### Calculated change in volume per atom, substitution energy and maximum gap near the Fermi level for niobium-doped crystals

Using GPAW 26.7.0 and PBEsol, the change in volume per atom, substitution energy and maximum gap near the Fermi level were calculated for 10 niobium-doped crystals. The results are tabulated below.

```
crystal,crystal structure,defect,change in volume (%),substitution energy (eV),max. gap near the Fermi level (eV)
TiSi2O6,C2,"Nb-doped, cell of 36 atoms",2.1,2.76,4.20
ZrO2,P4_2/nmc,"Nb-doped, cell of 24 atoms",-0.8,3.36,3.46
Zr3HfO8,Pmm2,"Nb-doped, cell of 24 atoms",-0.5,3.39,3.41
ScTa2AlO8,Imm2,"Nb-doped, cell of 36 atoms",-0.1,0.51,2.54
TiO2,P4_2/mnm,"Nb-doped, cell of 24 atoms",1.6,1.14,1.98
TiSiC2,P6_3mc,"Nb-doped, cell of 32 atoms",0.5,0.71,1.09
ZrSiC2,R3m,"Nb-doped, cell of 28 atoms",-1.2,0.33,1.07
MoN2,P6_3/mmc,"Nb-doped, cell of 24 atoms",1.0,-0.40,0.83
W3MoO12,Pmm2,"Nb-doped, cell of 32 atoms",1.1,-0.01,0.60
WMoO6,P4mm,"Nb-doped, cell of 32 atoms",1.1,-0.88,0.51
```

Taken as a whole, the entries with a larger maximum gap near the Fermi level also show a higher substitution energy in most cases. One departure concerns Nb-doped TiSi2O6 and Nb-doped Zr3HfO8. The maximum gap near the Fermi level is 4.20 eV for Nb-doped TiSi2O6 and 3.41 eV for Nb-doped Zr3HfO8, while the substitution energy is 2.76 eV and 3.39 eV respectively, so the substitution energy of Nb-doped TiSi2O6 is lower despite the larger maximum gap near the Fermi level. The substitution energy is highest for Nb-doped Zr3HfO8 and lowest for Nb-doped WMoO6, with values of 3.39 eV and −0.88 eV respectively. Only neutral defects are treated, and the energies assume that atoms are exchanged with the pure elements.